Mean nearest-neighbour distance, entropy at 298 K and heat capacity at 300 K of crystals of space group R-3m that contain boron

The table below lists the mean nearest-neighbour distance, entropy at 298 K and heat capacity at 300 K of 14 crystals of space group R-3m that contain boron, all calculated with PBEsol in Quantum ESPRESSO.

```
crystal	mean nearest-neighbour distance (Å)	entropy at 298 K (J/(K·mol of atoms))	isobaric heat capacity at 300 K (J/(K·mol of atoms))
TiV2B6	1.918	9.8	15.0
Ti2AlB6	1.937	10.0	15.1
Ti2NbB6	1.961	10.1	15.2
Ti2TaB6	1.959	10.8	15.2
ZrV2B6	1.945	11.6	15.9
TaV2B6	1.931	12.4	15.9
V2MoB6	1.923	12.4	16.1
Zr2NbB6	2.028	12.0	16.2
Sc2ZrB6	2.042	11.2	16.2
Nb2VB6	1.956	12.5	16.2
Ta2AlB6	1.951	14.5	16.4
YHf2B6	2.060	14.1	16.7
Nb2MoB6	1.967	15.1	17.0
Y2HfB6	2.086	14.7	17.5
```

The mean nearest-neighbour distance spans from 1.918 Å for TiV2B6 up to 2.086 Å for Y2HfB6. There is a tendency here: where the mean nearest-neighbour distance is larger, the heat capacity at 300 K is mostly higher as well.

The tendency does not always hold. For Ti2NbB6 the mean nearest-neighbour distance is 1.961 Å, for V2MoB6 it is 1.923 Å. The heat capacity at 300 K of Ti2NbB6 is 15.2 J/(K·mol of atoms), which is lower than the 16.1 J/(K·mol of atoms) of V2MoB6. A second exception concerns Ti2TaB6 and ZrV2B6. Ti2TaB6 has the larger mean nearest-neighbour distance, 1.959 Å against 1.945 Å, yet its heat capacity at 300 K is lower than that of ZrV2B6, 15.2 J/(K·mol of atoms) against 15.9 J/(K·mol of atoms).